## Crystals that contain hafnium and their density, formation energy and volume per atom

This table gives density, formation energy and volume per atom for 11 crystals that contain hafnium. The values are not measured. They were calculated with MACE-MPA-0, using MACE.

| crystal | structure | density (g/cm³) | formation energy (eV/atom) | volume per atom (Å³) |
|---|---|---|---|---|
| Hf2Ni | I4/mcm | 12.8 | -0.344 | 18.010 |
| Hf2Ni2Sn | P4/mbm | 11.7 | -0.562 | 16.874 |
| HfTa3Si3Ge | Pm | 11.5 | -0.455 | 15.907 |
| ZrHfN2 | P3m1 | 10.3 | -1.788 | 11.963 |
| Hf2TiNb3N6 | P3m1 | 9.7 | -1.396 | 10.986 |
| Hf3NbO8 | Amm2 | 9.4 | -3.400 | 11.171 |
| Hf3NbO8 | Pmm2 | 9.4 | -3.397 | 11.188 |
| ZrHfCrN3 | Imm2 | 9.2 | -1.309 | 10.928 |
| Hf3TiO8 | P2/m | 8.1 | -3.559 | 12.208 |
| BaSrZrHfO6 | Pmmm | 6.6 | -3.443 | 14.812 |
| HfTi2GeO8 | Pmm2 | 5.4 | -2.941 | 12.196 |

As a rule of thumb for this table, the higher the density, the higher the formation energy. Not every pair of crystals follows it. Compare ZrHfN2 and ZrHfCrN3. ZrHfN2 has the higher density, 10.3 g/cm³ against 9.2 g/cm³. Its formation energy, however, is lower: -1.788 eV/atom against -1.309 eV/atom. The highest density in the table belongs to Hf2Ni (12.8 g/cm³), and the lowest to HfTi2GeO8 (5.4 g/cm³). Whether each of these crystals can be made is not something this kind of calculation can tell. Some of them exist only on paper.